**Films that contain rhodium and their density of states near the Fermi level and mean nearest-neighbour distance**

Calculations with PBE in the unnamed plane-wave code provide the density of states near the Fermi level and mean nearest-neighbour distance of 14 films that contain rhodium, which are given in the table below.

| crystal | crystal structure | film | DOS within 0.2 eV of the Fermi level (states/eV per atom) | mean nearest-neighbour distance (Å) |
|---|---|---|---|---|
| Pd2Rh(0001) | CdI2 type | 20.2 Å | 2.063 | 2.733 |
| PtRh(101) | P4/mmm | 11.3 Å | 1.917 | 2.732 |
| Pd5Rh(10-10) | – | 14 Å, Rh at the surface | 2.152 | 2.702 |
| Rh5Ir(100) | C2/m | 13.3 Å | 1.428 | 2.679 |
| NiPdRh(0001) | – | 14 Å, Ni at the surface | 1.898 | 2.611 |
| Co2Rh3Ir(100) | – | 13 Å, Co at the surface | 1.362 | 2.597 |
| Li2Ga4PtRh(10-10) | R-3m | 6.3 Å | 0.457 | 2.581 |
| Co2Pt3Rh(101) | P4/mmm | 10.6 Å | 1.397 | 2.577 |
| AlRh(110) | CsCl type | 17.0 Å | 0.304 | 2.555 |
| Al5Cu3Rh2(010) | Cm | 6.1 Å | 0.464 | 2.483 |
| CoRh(11-20) | WC type | 6.6 Å | 1.299 | 2.479 |
| Al2CoRh(110) | P4/mmm | 8.3 Å | 0.498 | 2.477 |
| Co4NiRh2(100) | Imm2 | 5.2 Å | 1.288 | 2.431 |
| Co4Ni2Rh(11-20) | R3m | 5.1 Å | 1.263 | 2.398 |

As the density of states near the Fermi level increases, the mean nearest-neighbour distance mostly increases too. Not every pair follows this pattern. For CoRh(11-20) the density of states near the Fermi level is 1.299 states/eV per atom and for Li2Ga4PtRh(10-10) it is 0.457 states/eV per atom, so CoRh(11-20) has the higher density of states near the Fermi level, yet the mean nearest-neighbour distance of CoRh(11-20), 2.479 Å, is smaller than the 2.581 Å of Li2Ga4PtRh(10-10).

The tendency is also not followed by Co4NiRh2(100) and AlRh(110). In this pair it is Co4NiRh2(100) that has the higher density of states near the Fermi level, at 1.288 states/eV per atom compared with 0.304 states/eV per atom for AlRh(110). Its mean nearest-neighbour distance, however, is smaller, amounting to 2.431 Å as against 2.555 Å. A mean density of states near the Fermi level of 0.422 states/eV per atom is found for the 3 crystals that contain aluminium, compared with 1.502 states/eV per atom for the rest.